# Calculated electron affinity and minimum direct gap of films that contain aluminium

Using CP2K 2026.2 with rev-vdW-DF2, I obtained electron affinity and minimum direct gap for 10 films that contain aluminium. These are listed in the table. Before these calculations, I had relaxed the crystal structures with r2SCAN.

\begin{tabular}{lrrrr}
\hline
crystal & crystal structure & film & electron affinity (eV) & minimum direct gap (eV) \\
\hline
Al2GaAsP2(010) & Imm2 & 5.9 Å & 5.199 & 0.58 \\
ScAl5N6(010) & C2/m & 13.2 Å & 3.839 & 0.99 \\
AlInTl2Se4(100) & I-42m & 4.0 Å & 4.665 & 1.06 \\
Al4GaSb5(010) & Imm2 & 10.9 Å & 4.243 & 1.14 \\
AlInO3(10-10) & P6\_3/mmc & 11.4 Å & 4.465 & 1.38 \\
Sc3AlN4(11-20) & R-3m & 6.2 Å & 2.792 & 1.44 \\
AlGa3PN3(010) & Cm & 6.7 Å & 3.975 & 1.55 \\
AlAs(10-10) & wurtzite & 13.9 Å & 3.964 & 1.74 \\
GaAlN2(010) & Cm & 7.9 Å & 3.694 & 2.16 \\
AlBN2(11-20) & R3m & 5.7 Å & 2.843 & 2.83 \\
\hline
\end{tabular}

The largest minimum direct gap in the table belongs to AlBN2(11-20) (2.83 eV), the smallest to Al2GaAsP2(010) (0.58 eV). Crystals with a larger minimum direct gap mostly have a smaller electron affinity. An exception is AlInO3(10-10): its minimum direct gap (1.38 eV) is larger than that of ScAl5N6(010) (0.99 eV), yet its electron affinity (4.465 eV) is larger than that of ScAl5N6(010) (3.839 eV).